Volume per atom and bulk modulus of crystals of four elements

We calculated the volume per atom and bulk modulus of 12 crystals of four elements with PET-OMat-S. The runs were done in UPET. The table shows the results. The mean atomic mass comes from the formula, not from the calculations.

| crystal | volume per atom (Å³) | bulk modulus (GPa) | mean atomic mass (u) |
|---|---|---|---|
| Ba2Sr2TeSe3 (P4mm) | 36.36 | 34.83 | 101.8 |
| Cd3TeSeS (Cc) | 30.55 | 43.54 | 96.0 |
| Zn2Cd3SeS4 (R3m) | 24.40 | 54.83 | 67.5 |
| ZnBeTeSe (P3m1) | 23.18 | 55.20 | 70.2 |
| AlTlAsP (R3m) | 25.77 | 55.68 | 84.3 |
| AlFeAsN (P3m1) | 15.79 | 76.85 | 42.9 |
| GaInAsN (Cm) | 19.47 | 79.70 | 68.4 |
| CrAlInCu (P4mm) | 15.40 | 97.03 | 64.3 |
| VGaSiC (P3m1) | 15.07 | 105.37 | 40.2 |
| Ti2MnSnO6 (R3) | 11.94 | 116.31 | 36.5 |
| TiCo6Si5Ge (P-6m2) | 11.95 | 198.62 | 47.3 |
| HfNbCN (P4/mmm) | 11.60 | 264.31 | 74.4 |

The volume per atom and the bulk modulus tend to move in opposite directions. A larger volume per atom mostly goes with a lower bulk modulus. The tendency does not hold for AlTlAsP and Zn2Cd3SeS4. The volume per atom of AlTlAsP is larger (25.77 Å³, against 24.40 Å³ for Zn2Cd3SeS4). Its bulk modulus is higher (55.68 GPa, against 54.83 GPa). The largest value of the bulk modulus is 264.31 GPa, for HfNbCN. The smallest is 34.83 GPa, for Ba2Sr2TeSe3.